### Computed volume per atom and density of crystals of space group I4/mmm

Below you will find volume per atom and density of 10 crystals of space group I4/mmm. The numbers come from PBE calculations run in the unnamed plane-wave code. Keep in mind that the mean atomic mass is taken from the formula rather than calculated.

```
crystal    volume per atom (Å³)  density (g/cm³)  mean atomic mass (u)
Mg5Se                      33.5              1.7                 33.42
TaSi5B2                    17.3              4.1                 42.87
Ge2S                       18.8              5.2                 59.11
BeCd3S4                    22.9              4.3                 59.31
Be3Cd2Te                   20.7              5.1                 63.24
AlIn2As2P                  26.8              4.5                 72.91
RbGe2                      30.0              4.3                 76.91
InCo2                      17.4              7.4                 77.56
Ta3AlN4                    10.4             12.5                 78.23
WSi2                       13.7              9.7                 80.00
```

Of all the crystals listed, Ta3AlN4 has the highest density (12.5 g/cm³) and Mg5Se the lowest (1.7 g/cm³). In most cases a higher mean atomic mass goes along with a higher density. RbGe2 and Ge2S are a case where it does not hold. RbGe2 has 76.91 u for mean atomic mass and Ge2S has 59.11 u, yet the density of RbGe2 is lower, at 4.3 g/cm³ against 5.2 g/cm³. For RbGe2, the larger volume per atom (30.0 Å³, versus 18.8 Å³ for Ge2S) is what makes it less dense, even though its atoms are heavier on average. The mean atomic mass hardly differs between RbGe2 (76.91 u) and Ta3AlN4 (78.23 u), while the density clearly does (4.3 g/cm³ and 12.5 g/cm³).

Keep in mind that PBE tends to overestimate volumes a little, which makes densities a little too low.